Band gap and mean nearest-neighbour distance for a set of crystals that contain aluminium

Listed below are the band gap and mean nearest-neighbour distance of 11 crystals that contain aluminium, as calculated in VASP with LDA.

```
crystal      structure  band gap (eV)  mean nearest-neighbour distance (Å)
Al2WMoN4          P3m1            0.0                                1.889
Al3In3Sb2N4       P3m1            0.0                                2.201
TiAlWC          P6_3mc            0.0                                2.251
Al10CoMo           R-3            0.0                                2.639
Al4Ni             C2/m            0.0                                2.487
NbAl3Pt2        Pmc2_1            0.0                                2.545
Al2Cu3Ag3         Pmm2            0.0                                2.609
AlGa3Sb4          Pmm2            0.4                                2.627
InAlSb2            R3m            0.5                                2.688
InAlN2             R3m            1.0                                1.938
Al2Ga3As5           Cm            1.1                                2.433
```

Within this table, the mean nearest-neighbour distance and the band gap show no clear relation to each other. The largest mean nearest-neighbour distance in the table belongs to InAlSb2, at 2.688 Å, while the smallest is that of Al2WMoN4, at 1.889 Å. Measured band gaps are usually larger than those calculated with LDA.